For 11 point defects in crystals that contain silicon, the table lists the distance to the site's neighbours and change in volume per atom as computed with CHGNet 0.3.0. I ran all calculations in the chgnet package.

```
crystal,crystal structure,defect,mean distance to neighbours (Å),change in volume (%)
SnSiO4,P2_1,"Bi-doped, cell of 24 atoms",2.254,1.91
Si11Sn,P-4m2,"In-doped, cell of 48 atoms",2.599,-0.13
CaSi2,R-3m,"Ti-doped, cell of 24 atoms",2.790,-3.59
NbSi2C3,I-4m2,"V-doped, cell of 30 atoms",1.982,-1.59
ZrSi,Pnma,"12.5% Nb, −0.75% biaxial strain in the (010) plane",2.732,-1.57
ZrTiSi4,P2_1/m,"Hf-doped, cell of 24 atoms",2.819,-0.35
Si3Ge5,P3m1,3.33% Sb,2.655,1.02
Ni2SiO4,spinel,12.5% C,1.925,0.54
Si,diamond,3.12% C,2.014,-3.70
Si2GeN4,Pm,"Se-doped, cell of 28 atoms",2.305,3.73
SiGeN2O,P2_1,25% S,2.273,9.50
```

Within this table, the change in volume per atom and the distance to the site's neighbours appear to be unrelated. I find a similar change in volume per atom for V-doped NbSi2C3 and ZrSi with 12.5% Nb, -1.59 % against -1.57 %, while the distance to the site's neighbours separates them clearly, 1.982 Å against 2.732 Å.